**Crystals that contain zirconium compared by mean nearest-neighbour distance and minimum direct gap**

We calculated the mean nearest-neighbour distance and minimum direct gap for 16 crystals that contain zirconium, using SCAN in GPAW, and collected the results in the table that follows. We didn't calculate the mean atomic mass. You can read it off the chemical formula.

```
crystal           structure  mean nearest-neighbour distance (Å)  mean atomic mass (u)  minimum direct gap (eV)
MgZrTlIr              F-43m                                 2.85                   128                      1.4
MgZrInIr              F-43m                                 2.84                   106                      1.5
ZrSeO          half-Heusler                                 2.58                    62                      1.7
Zr3SiO8                R-3m                                 1.89                    36                      3.9
Li2ZrF6               P-31m                                 2.01                    24                      7.7
ZrIrSb         half-Heusler                                 2.72                   135                      1.9
ZrSO           half-Heusler                                 2.49                    46                      2.0
Zr2Si2SO7                Cm                                 1.75                    32                      3.6
ZrTeO          half-Heusler                                 2.75                    78                      1.2
ZrC             zinc blende                                 2.20                    52                      0.8
ZrO2               fluorite                                 2.20                    41                      4.3
SrZrO3                  R3m                                 2.18                    45                      4.4
SrZrO3     cubic perovskite                                 2.24                    45                      4.3
ZrInAu         half-Heusler                                 2.78                   134                      1.0
ZrHfO4                 Cmmm                                 2.09                    56                      4.2
ZrIrAs         half-Heusler                                 2.63                   119                      0.5
```

Looking across the table, a higher mean atomic mass tends to come with a smaller minimum direct gap. The tendency does not hold for every pair. ZrIrSb has the higher mean atomic mass (135 u against 52 u for ZrC), yet its minimum direct gap of 1.9 eV is larger than that of ZrC, at 0.8 eV. Of the crystals here, 4 contain iridium. Their mean minimum direct gap is 1.3 eV, against 3.3 eV for the others.